## Results for crystals that contain mercury: longitudinal speeds of sound

The table gives longitudinal speeds of sound for 15 crystals that contain mercury, calculated with PBE in SIESTA. Mean atomic mass is not a calculated result. It follows from the formula.

| crystal | structure | longitudinal speed of sound (km/s) | mean atomic mass (u) |
|---|---|---|---|
| HgSb4 | P2_1/c | 2.26 | 137.5 |
| LuHg | CsCl type | 2.85 | 187.8 |
| HgZnTe2 | R3m | 3.07 | 130.3 |
| HgCdTe2 | P-4m2 | 3.08 | 142.1 |
| HgS | zinc blende | 3.13 | 116.3 |
| ZnCdHg2Te4 | I-42m | 3.13 | 136.2 |
| HgCdSe2 | R3m | 3.15 | 117.7 |
| Li2MgHg | P4/mmm | 3.35 | 59.7 |
| HgZnTe2 | P-4m2 | 3.42 | 130.3 |
| Zn2Hg2Te3S | Pmm2 | 3.44 | 118.3 |
| Hg4SeS3 | P-43m | 3.45 | 122.2 |
| LiHgO | P4/mmm | 3.77 | 74.5 |
| Mg3Hg | Cu3Au type | 3.93 | 68.4 |
| Zn3HgSeS3 | P3m1 | 4.06 | 71.5 |
| HgAl2Se4 | spinel | 4.10 | 81.5 |

Of the crystals listed, HgAl2Se4 has the highest longitudinal speed of sound (4.10 km/s). The lowest belongs to HgSb4 (2.26 km/s). A higher longitudinal speed of sound tends to go with a lower mean atomic mass, though not in every case. HgAl2Se4 and Li2MgHg are an exception. The longitudinal speed of sound of HgAl2Se4, 4.10 km/s, exceeds that of Li2MgHg, 3.35 km/s, yet the mean atomic mass of HgAl2Se4 is higher: 81.5 u against 59.7 u.